This entry records Debye temperature, density, elastic constant C44 and elastic constant C11 of 9 crystals of space group P-3m1. The values were calculated with CHGNet 0.3.0, using the chgnet package.

| crystal | elastic Debye temperature (K) | density (g/cm³) | C44 (GPa) | C11 (GPa) |
|---|---|---|---|---|
| MgBe2N2 | 946 | 3.0 | 95.81 | 305 |
| Gd2O3 | 313 | 8.3 | 58.84 | 238 |
| La2O3 | 217 | 6.5 | 35.05 | 169 |
| MgBe2As2 | 239 | 3.9 | 4.61 | 116 |
| CsK2ScV2O8 | 334 | 3.4 | 20.28 | 94 |
| MgBe2P2 | 363 | 2.4 | 7.00 | 63 |
| CsScMo2O8 | 220 | 3.2 | 7.73 | 56 |
| BaCd2As2 | 93 | 5.9 | 5.98 | 40 |
| Cs2SnF6 | 156 | 4.4 | 6.75 | 31 |

The highest elastic constant C44 was found for MgBe2N2, at 95.81 GPa. The lowest elastic constant C44 was that of MgBe2As2, at 4.61 GPa. On the whole, a higher elastic constant C44 went with a higher elastic constant C11 in this table.

CsScMo2O8 and MgBe2As2 did not fit the tendency. CsScMo2O8 had the higher elastic constant C44, 7.73 GPa against 4.61 GPa, and still the lower elastic constant C11, 56 GPa against 116 GPa. Down the group (MgBe2N2 95.81 GPa, MgBe2P2 7.00 GPa, MgBe2As2 4.61 GPa), the elastic constant C44 went down step by step.